**Table of elastic constant C33 and refractive index for crystals of space group P-3m1 that contain phosphorus**

Below are 8 crystals of space group P-3m1 that contain phosphorus with their elastic constant C33 and refractive index. The values come from PBEsol calculations in VASP 6.6.1.

| crystal | C33 (GPa) | long-wavelength refractive index |
|---|---|---|
| Mg3AsP | 98.7 | 3.181 |
| BaMgAg2P2O8 | 136.1 | 1.903 |
| SrCa2P2 | 49.1 | 2.636 |
| CaMg2P2 | 99.1 | 2.858 |
| K2BaMgP2O8 | 154.2 | 1.711 |
| Rb2BaMgP2O8 | 153.6 | 1.733 |
| BaMg2P2 | 104.9 | 2.933 |
| Mg3P2 | 103.9 | 3.053 |

There is a general tendency for the refractive index to decrease as the elastic constant C33 increases. Compare Mg3P2 with SrCa2P2: the elastic constant C33 is 103.9 GPa and 49.1 GPa respectively, so Mg3P2 has the higher elastic constant C33, yet its refractive index is higher (3.053 against 2.636). Mg3AsP has the highest refractive index in the table (3.181) and K2BaMgP2O8 the lowest (1.711). For the 3 crystals that contain oxygen, the mean refractive index is 1.782. The remaining crystals give 2.932.